Crystals of space group C2/m that contain oxygen: mean nearest-neighbour distance, refractive index and static permittivity

Below are mean nearest-neighbour distance, refractive index and static permittivity for 9 crystals of space group C2/m that contain oxygen. Every value comes from PBEsol calculations done in VASP.

| crystal | mean nearest-neighbour distance (Å) | long-wavelength refractive index | static relative permittivity |
|---|---|---|---|
| Ba2BiSbO6 | 2.174 | 2.3 | 28.6 |
| MgZnO2 | 2.109 | 2.0 | 16.1 |
| La2LuAlO6 | 2.034 | 2.2 | 28.3 |
| Na3GaO3 | 2.024 | 1.7 | 12.4 |
| ZnSnO3 | 1.982 | 2.1 | 10.6 |
| LaY2Cu3O6 | 1.932 | 2.2 | 11.7 |
| Y2AlCu3O6 | 1.902 | 2.3 | 11.5 |
| TaAlO4 | 1.868 | 2.0 | 11.3 |
| MgV2O6 | 1.737 | 2.0 | 11.5 |

Looking down the mean nearest-neighbour distance column, the values run from 1.737 Å for MgV2O6 to 2.174 Å for Ba2BiSbO6. On the whole, mean nearest-neighbour distance and static permittivity rise together. Where the mean nearest-neighbour distance is larger, the static permittivity is mostly higher too. Not every pair follows the tendency. The mean nearest-neighbour distance of ZnSnO3 is larger than that of MgV2O6 (1.982 Å versus 1.737 Å), while its static permittivity of 10.6 is lower than the 11.5 of MgV2O6.